The table covers 16 crystals of space group P31m that contain nitrogen. Each row gives bulk modulus and lattice parameter a as calculated with PET-OMat-S, using UPET.

| crystal | bulk modulus (GPa) | a (Å) |
|---|---|---|
| Sc5AlN6 | 158.4 | 6.33 |
| Ta2Nb3WC3N3 | 314.1 | 5.21 |
| ScAl2In3N6 | 142.4 | 5.91 |
| Al2GaIn3N6 | 143.6 | 5.82 |
| Sc2Ga3InN6 | 140.1 | 5.84 |
| B6AsP2N3 | 200.1 | 5.07 |
| Y3Al2InN6 | 122.2 | 6.19 |
| AlGa2In9N12 | 127.7 | 6.03 |
| Al6P5N | 92.3 | 6.50 |
| Ga3InSb2N6 | 101.8 | 5.71 |
| Ga6P5N | 84.0 | 6.53 |
| Ga6As3PN2 | 80.6 | 6.47 |
| Ta3Nb2VN6 | 297.1 | 5.20 |
| Al3Ga3As2PN3 | 89.3 | 6.22 |
| GaIn5N6 | 124.5 | 6.10 |
| In5BN6 | 138.3 | 5.92 |

I see a tendency for the lattice parameter a to be smaller in crystals whose bulk modulus is higher. Sc5AlN6 and Ga3InSb2N6 go against this: Sc5AlN6 has the higher bulk modulus (158.4 GPa against 101.8 GPa), yet its lattice parameter a is larger, 6.33 Å against 5.71 Å. The mean bulk modulus is 111.5 GPa among the crystals that contain gallium (there are 8) and 183.1 GPa among the others. Keep in mind that calculations like these say nothing about whether each crystal can be made. Some exist only on paper.